### Calculated electron affinity, ionisation energy and band gap for films with (110) faces

For 6 films with (110) faces I calculated the electron affinity, ionisation energy and band gap with r2SCAN+rVV10, using VASP 6.6.1, and collected the results in the table below. The crystal structures were relaxed beforehand with LDA, not with the method used for these values.

```
crystal      crystal structure                    film  electron affinity (eV)  ionisation energy (eV)  band gap (eV)
MgO(110)           zinc blende                   8.0 Å                    2.30                   5.715          3.415
Pb2SeS(110)             P4/mmm                  11.9 Å                    3.18                   4.434          1.254
K2Se3(110)              Cmc2_1                  17.9 Å                    3.35                   4.428          1.080
InSb(110)                    –  9 Å, Sb at the surface                    3.84                   4.774          0.935
InAs(110)          zinc blende                  10.7 Å                    4.07                   5.102          1.028
In2SbP(110)                  –   9 Å, P at the surface                    4.27                   5.063          0.790
```

In this set, In2SbP(110) has the largest electron affinity, 4.27 eV, and MgO(110) the smallest, 2.30 eV. On the whole, electron affinity and band gap move in opposite directions here. Where the electron affinity is larger, the band gap is usually smaller.

Compare InAs(110) with InSb(110). Although InAs(110) has the larger electron affinity, 4.07 eV against 3.84 eV, its band gap of 1.028 eV is larger than that of InSb(110), 0.935 eV. If you take the 3 entries that contain indium, their electron affinity averages 4.06 eV. For the others the average is 2.94 eV.